# Computed distance to the site's neighbours and change in volume per atom in point defects in crystals that contain aluminium

I ran CHGNet 0.3.0 calculations in the chgnet package for 15 point defects in crystals that contain aluminium, and the table gives the resulting distance to the site's neighbours and change in volume per atom.

| crystal | crystal structure | defect | mean distance to neighbours (Å) | change in volume (%) |
|---|---|---|---|---|
| Al5GaN6 | Cm | 6.67% Sn | 2.078 | 2.495 |
| Al2InN3 | P3m1 | 6.25% Pb | 2.190 | 2.368 |
| AlGa2P3 | I-4m2 | 10% Mg | 2.521 | 1.025 |
| InAlN2 | P3m1 | Cd-doped, +1.5% biaxial strain in the (0001) plane, cell of 36 atoms | 2.217 | 0.204 |
| Al3Ga4As7 | R3m | Pb-doped, cell of 42 atoms | 2.796 | 2.317 |
| TiAlCo2 | P4/mmm | 12.5% Fe | 2.534 | −0.523 |
| Al2CuIr | P4/mmm | 12.5% Zn | 2.622 | 0.137 |
| HfAlN2F | P-6m2 | 25% Zn | 2.182 | 2.116 |
| Al2InPN2 | P3m1 | 25% C | 2.091 | 1.700 |
| Al5InSb6 | Pm | Sn-doped, cell of 24 atoms | 2.870 | 2.497 |
| LaAl3Pd2 | P6/mmm | 11.1% In | 2.892 | 2.315 |
| Ti2Al3Cu | Cm | 16.7% Zn | 2.785 | −0.653 |
| Al3Ni5 | Cmmm | 10% Cu, −2% biaxial strain in the (001) plane | 2.592 | 0.540 |
| Al4CO4 | Cmc2_1 | 12.5% S | 2.249 | 3.896 |
| Al2In2Sb2AsP | Pmm2 | 25% Sn | 2.717 | 3.715 |

The change in volume per atom ranged from −0.653 % for Ti2Al3Cu with 16.7% Zn up to 3.896 % for Al4CO4 with 12.5% S. I could not see any clear link between the distance to the site's neighbours and the change in volume per atom in these results. Similar distance to the site's neighbours did not mean similar change in volume per atom here: Cd-doped InAlN2 and Al4CO4 with 12.5% S had 2.217 Å and 2.249 Å, but 0.204 % and 3.896 %.